**Table of density of states near the Fermi level and substitution energy for aluminium-doped crystals**

Here are 13 aluminium-doped crystals. The columns show density of states near the Fermi level and substitution energy. These are calculated values. The method is r2SCAN, and the program is VASP 6.6.1.

| crystal | crystal structure | defect | DOS within 0.4 eV of the Fermi level (states/eV per atom) | substitution energy (eV) |
|---|---|---|---|---|
| YSc2N3 | P-3m1 | Al-doped, cell of 24 atoms | 0.0 | 2.71 |
| SrPt3P | P4/nmm | Al-doped, cell of 30 atoms | 0.4 | 0.09 |
| ZrB2 | P6/mmm | Al-doped, cell of 24 atoms | 0.1 | 3.24 |
| Ba3Zn2Au2P4 | P-3m1 | Al-doped, cell of 44 atoms | 0.2 | 0.00 |
| Fe | fcc | Al-doped, cell of 27 atoms | 0.8 | −0.89 |
| Ti4Si5Ge3 | C2 | Al-doped, cell of 36 atoms | 0.4 | −0.02 |
| CoNiSi4 | Pmmn | Al-doped, cell of 24 atoms | 0.3 | 3.96 |
| SiSn | Cm | Al-doped, cell of 32 atoms | 0.1 | −0.11 |
| Rh | fcc | Al-doped, cell of 27 atoms | 1.3 | −1.95 |
| Ge5C | I-4m2 | Al-doped, cell of 30 atoms | 0.1 | −2.86 |
| Y5Si3 | P6_3/mcm | Al-doped, cell of 32 atoms | 0.6 | 1.24 |
| Si2Ge3Sn5 | R3m | Al-doped, cell of 30 atoms | 0.1 | −0.02 |
| CaHg | CsCl type | Al-doped, cell of 32 atoms | 0.6 | 0.86 |

Sort the crystals by density of states near the Fermi level. The substitution energy then shows no clear order. Split the table into two groups. The 3 crystals that contain germanium have a mean substitution energy of −0.97 eV. The rest average 0.92 eV.